Here we look at 6 crystals of space group Imm2. The table shows their band gaps. We calculated these values with optB88-vdW, using CP2K. The crystal structures were relaxed before these calculations. This was done with another method, r2SCAN+D3(BJ). One column is different from the others. The mean atomic mass comes from the formula, not from the calculations.

```
crystal    band gap (eV)  mean atomic mass (u)
AgNO2              1.211                  38.5
WMo3Se2S6          0.693                  68.5
VReMo2S8           0.555                  57.1
ReMo3S8            0.000                  60.9
NbMo3S8            0.000                  53.1
TaWMo2S8           0.000                  67.8
```

The band gap and the mean atomic mass do not follow each other in any clear way. Knowing one does not tell you the other in this table.